The table lists the calculated mean nearest-neighbour distance, maximum zone-centre phonon frequency without LO shift, formation energy and Young's modulus of 10 crystals that contain silver, obtained with PET-MAD-S 1.6 in UPET 0.3.1.

| crystal | structure | mean nearest-neighbour distance (Å) | max. phonon at Γ, no LO shift (cm⁻¹) | formation energy (eV/atom) | Young's modulus (GPa) |
|---|---|---|---|---|---|
| AgMo3 | P2/m | 2.628 | 254 | 0.45 | 202.4 |
| Cu3Ag3Sn2 | Pm | 2.744 | 181 | 0.09 | 67.2 |
| CuAg5Sn2 | Pm | 2.871 | 162 | 0.06 | 59.3 |
| MgCuAg | Imma | 2.684 | 280 | -0.08 | 100.5 |
| Ti4Cu3Ag | Amm2 | 2.612 | 312 | -0.11 | 147.1 |
| Li2AlAg | Heusler | 2.710 | 403 | -0.11 | 46.4 |
| MgAg2GeTe4 | I-4 | 2.687 | 256 | -0.34 | 36.1 |
| GaAgTeSe | P3m1 | 2.494 | 277 | -0.36 | 30.9 |
| ZnAg2SnSe3S | Cm | 2.453 | 295 | -0.45 | 42.0 |
| Na3Ag2Cl5 | R-3m | 2.794 | 240 | -1.52 | 33.5 |

Crystals with a higher formation energy tend to have a higher Young's modulus. Against this tendency, CuAg5Sn2 has a higher formation energy than Ti4Cu3Ag (0.06 eV/atom and -0.11 eV/atom) and still a lower Young's modulus (59.3 GPa and 147.1 GPa).